# Crystals that contain iodine: Young's modulus, longitudinal speed of sound, band gap and density

For 13 crystals that contain iodine, the table gives Young's modulus, longitudinal speed of sound, band gap and density. Everything in it was computed with r2SCAN in VASP.

| crystal | structure | Young's modulus (GPa) | longitudinal speed of sound (km/s) | band gap (eV) | density (g/cm³) |
|---|---|---|---|---|---|
| Li2IBr | P4/mmm | 40.7 | 3.5 | 5.24 | 3.84 |
| NaLaBiI | P4/mmm | 50.7 | 3.3 | 0.25 | 5.76 |
| CsGeI2F | P4/mmm | 38.4 | 3.2 | 0.84 | 4.72 |
| K4I3Cl | Pm-3m | 18.2 | 2.8 | 4.74 | 2.84 |
| SrI2 | fluorite | 19.0 | 2.7 | 3.59 | 4.36 |
| Cu2HgI4 | I-42m | 23.5 | 2.3 | 0.88 | 5.93 |
| CsI | CsCl type | 18.7 | 2.2 | 4.49 | 4.39 |
| K2ReI6 | Fm-3m | 14.7 | 2.1 | 1.25 | 4.63 |
| CsPbI3 | Pnma | 16.1 | 2.0 | 2.88 | 5.13 |
| Rb2WI6 | Fm-3m | 15.1 | 2.0 | 0.00 | 5.04 |
| Cs2SnI6 | Fm-3m | 13.8 | 1.9 | 0.46 | 4.58 |
| CsRbPtI6 | F-43m | 14.9 | 1.9 | 0.67 | 5.17 |
| Cs2HfI6 | Fm-3m | 14.4 | 1.9 | 2.50 | 4.88 |

There is a general tendency for the longitudinal speed of sound to be higher where the Young's modulus is higher, with some exceptions. Cu2HgI4 doesn't fit that tendency. Its Young's modulus is higher than that of K4I3Cl (23.5 GPa against 18.2 GPa), yet its longitudinal speed of sound is lower (2.3 km/s against 2.8 km/s).